## Calculated minimum optical phonon frequency and elastic constant C13 of crystals of space group R3m

Shown below are 9 crystals of space group R3m with their minimum optical phonon frequency and elastic constant C13. All values were calculated with MACE-MPA-0 using MACE 0.3.16.

| crystal | min. optical phonon at Γ (cm⁻¹) | C13 (GPa) |
|---|---|---|
| Rb4ZnAsP | 33 | 7.5 |
| MnSbO3 | 160 | 35.2 |
| SrSnO2 | 101 | 37.8 |
| CaPCN | 133 | 39.4 |
| Zn4SnO5 | 25 | 56.6 |
| TiTaC | 165 | 97.5 |
| Fe2Co3Pt3 | 30 | 115.9 |
| NbVSiC | 134 | 135.6 |
| CoNiPt2Si2 | 89 | 154.1 |

The minimum optical phonon frequency ranges from 25 cm⁻¹ for Zn4SnO5 to 165 cm⁻¹ for TiTaC. The elastic constant C13 does not follow the minimum optical phonon frequency in any clear way for these crystals. The minimum optical phonon frequency does not settle the elastic constant C13, as CaPCN and NbVSiC show. Their minimum optical phonon frequency is close (133 cm⁻¹ against 134 cm⁻¹), while their elastic constant C13 is 39.4 GPa against 135.6 GPa. Calculations of this kind do not show whether all of these crystals can be made, and some of them exist only on paper.